### Computed volume per atom, lattice parameter c and density of states near the Fermi level for a set of crystals of the WC type

The table lists the volume per atom, lattice parameter c and density of states near the Fermi level of 9 crystals of the WC type, calculated with SCAN in VASP 6.6.1.

| crystal | volume per atom (Å³) | c (Å) | DOS within 0.2 eV of the Fermi level (states/eV per atom) |
|---|---|---|---|
| LuTe | 27.0 | 3.938 | 0.96 |
| TaAs | 17.0 | 3.440 | 0.14 |
| NbP | 15.9 | 3.323 | 0.21 |
| TaP | 15.6 | 3.300 | 0.15 |
| CoW | 13.0 | 4.214 | 0.87 |
| NbC | 11.7 | 2.880 | 0.80 |
| TaN | 10.7 | 2.879 | 0.03 |
| WC | 10.3 | 2.827 | 0.14 |
| GaN | 9.9 | 2.647 | 0.19 |

There is a broad tendency for the lattice parameter c and the volume per atom to rise together, with some exceptions. CoW and TaAs run against this trend. The lattice parameter c of CoW is larger (4.214 Å versus 3.440 Å), while its volume per atom is smaller (13.0 Å³ versus 17.0 Å³). In terms of volume per atom, LuTe comes top with 27.0 Å³ and GaN bottom with 9.9 Å³.